**Crystals of three elements, calculated minimum direct gaps**

For 7 crystals of three elements, the minimum direct gaps were computed at the revPBE+D3(BJ) level in PySCF 2.15.1 and are listed here. Structure relaxation had been done in advance, with PBE+D3(BJ). The column for mean atomic mass came from the formula alone, not from the calculations.

```
crystal          mean atomic mass (u)  minimum direct gap (eV)
Al2SeS (P-6m2)                  41.25                     2.36
SiPbI6 (C2)                    124.59                     0.79
Sn2BrN (Pmn2_1)                 82.83                     0.49
Ga2SeS (P6_3mc)                 62.62                     1.18
Sn2SeS3 (P3m1)                  68.76                     1.09
SiPbCl6 (C2)                    56.00                     3.56
SiPbBr6 (C2)                    89.34                     2.17
```

As a tendency, a higher mean atomic mass went with a smaller minimum direct gap in this table. The trend did not hold for SiPbBr6 and Sn2SeS3: SiPbBr6 had the higher mean atomic mass (89.34 u, against 68.76 u for Sn2SeS3), but its minimum direct gap, 2.17 eV, was larger than that of Sn2SeS3, 1.09 eV. Replacing one element by heavier members of its group gave the series SiPbCl6 3.56 eV, SiPbBr6 2.17 eV, SiPbI6 0.79 eV. The minimum direct gap decreased at each step. The minimum direct gap ranged from 0.49 eV for Sn2BrN to 3.56 eV for SiPbCl6.